Computed band gaps of crystals that contain oxygen

I ran PBEsol calculations in VASP 6.6.1 for 9 crystals that contain oxygen, and the table gives their band gaps. Before these calculations, I relaxed the crystal structures with PBE. I did not calculate the mean atomic mass. It comes directly from the chemical formula.

\begin{tabular}{lrrr}
\hline
crystal & structure & band gap (eV) & mean atomic mass (u) \\
\hline
Cr3SiO8 & Pmmm & 0.00 & 26.01 \\
Fe3O4 & Fd-3m & 0.00 & 33.08 \\
VGeO4 & Cmmm & 0.00 & 31.26 \\
GeSnO4 & Immm & 0.64 & 42.56 \\
NiO2 & Fd-3m & 1.06 & 30.23 \\
ZrTi2Pb3O9 & Cmm2 & 2.15 & 63.50 \\
Sr2HfSnO6 & P4/mmm & 2.33 & 56.84 \\
AlBiO3 & R3m & 2.44 & 56.79 \\
TaNbO5 & Pmc2\_1 & 2.67 & 50.55 \\
\hline
\end{tabular}

The band gap and the mean atomic mass tend to move together in this set: crystals with a larger band gap usually have a higher mean atomic mass. Against this trend, TaNbO5 has a mean atomic mass of 50.55 u, which is lower than the 63.50 u of ZrTi2Pb3O9, although its band gap of 2.67 eV is larger than the 2.15 eV of ZrTi2Pb3O9.